Here are 7 crystals with the cubic perovskite structure, each with its elastic constant C11, Poisson's ratio, lattice parameter a and band gap as calculated using vdW-DF-cx in SIESTA.

| crystal | C11 (GPa) | Poisson's ratio | a (Å) | band gap (eV) |
|---|---|---|---|---|
| KPbCl3 | 69.7 | 0.356 | 5.57 | 1.88 |
| CsSnCl3 | 60.5 | 0.306 | 5.58 | 0.87 |
| CsSnBr3 | 53.6 | 0.303 | 5.84 | 0.52 |
| CsSnI3 | 46.0 | 0.288 | 6.22 | 0.30 |
| LaAuO3 | 308.0 | 0.393 | 4.14 | 0.00 |
| KHgCl3 | 80.6 | 0.364 | 5.20 | 0.00 |
| CsNbSe3 | 136.2 | 0.265 | 5.14 | 0.00 |

LaAuO3 has the highest elastic constant C11 in the table, 308.0 GPa, and CsSnI3 the lowest elastic constant C11, 46.0 GPa. Rank these crystals by lattice parameter a and you get precisely their ranking by elastic constant C11, turned upside down. If the table is split in two, the 3 crystals that contain tin average 53.4 GPa in elastic constant C11, while the remaining ones average 148.6 GPa. Moving one element down its group, the elastic constant C11 falls at every step: CsSnCl3 60.5 GPa, CsSnBr3 53.6 GPa, CsSnI3 46.0 GPa.